# Elastic constant C11, elastic constant C44 and transverse speed of sound of crystals that contain hafnium

Listed are 7 crystals that contain hafnium. For each, elastic constant C11, elastic constant C44 and transverse speed of sound were calculated with r2SCAN, using the unnamed plane-wave code. The data say nothing about whether the crystals can be prepared. Some of them are purely hypothetical.

```
crystal             C11 (GPa)  C44 (GPa)  transverse speed of sound (km/s)
HfTaNb2C4 (I-4m2)         669        192                             4.553
HfTa3Al2C2 (P3m1)         356        153                             3.410
Zr3HfN4 (I4/mmm)          571        127                             4.269
Hf3AlC2 (P6_3/mmc)        361        125                             3.506
Zr2HfNbN4 (I-4m2)         599        116                             4.136
Hf3MoN4 (P-6m2)           515         83                             3.192
Hf3Ge (Pm-3n)             237         35                             2.002
```

- Transverse speed of sound ranges from 2.002 km/s for Hf3Ge to 4.553 km/s for HfTaNb2C4.
- Elastic constant C11 and transverse speed of sound tend to rise together across the table.
- One exception: elastic constant C11 is 599 GPa for Zr2HfNbN4 and 571 GPa for Zr3HfN4, while transverse speed of sound is 4.136 km/s for Zr2HfNbN4 and 4.269 km/s for Zr3HfN4, so the transverse speed of sound of Zr2HfNbN4 is lower despite its higher elastic constant C11.